For a first look at crystals of space group C2, the table shows the shear modulus and longitudinal speed of sound of 13 of them, as calculated with PET-MAD-S 1.6+D3(BJ) in UPET.

| crystal | shear modulus (GPa) | longitudinal speed of sound (km/s) |
|---|---|---|
| YSc4Al4GaN10 | 154.85 | 9.375 |
| Al4N3F3 | 92.44 | 8.675 |
| HfSi2Ge3N8 | 92.93 | 7.071 |
| Y2Sc2GaInN6 | 58.41 | 6.325 |
| Sc2In2N3F3 | 51.65 | 6.028 |
| Al2Cu2SeS3 | 31.86 | 5.629 |
| Ga2Cu2SeS3 | 31.87 | 5.002 |
| In2Cu2SeS3 | 22.72 | 4.425 |
| Zn4Ge2SnPbAs8 | 34.76 | 4.337 |
| Sc2In2As3F3 | 16.87 | 3.867 |
| Zn2Cd4Te3S3 | 17.55 | 3.748 |
| V2AuSbO7 | 23.54 | 3.453 |
| Cd2CuAg3Ge2Te8 | 14.14 | 3.295 |

Crystals with a higher shear modulus mostly have a higher longitudinal speed of sound as well. Here is one case that does not fit: the shear modulus is 34.76 GPa for Zn4Ge2SnPbAs8 and 31.86 GPa for Al2Cu2SeS3, while the longitudinal speed of sound is 4.337 km/s for Zn4Ge2SnPbAs8 and 5.629 km/s for Al2Cu2SeS3, so Zn4Ge2SnPbAs8 has the lower longitudinal speed of sound of the two. The shear modulus runs from 14.14 GPa for Cd2CuAg3Ge2Te8 up to 154.85 GPa for YSc4Al4GaN10.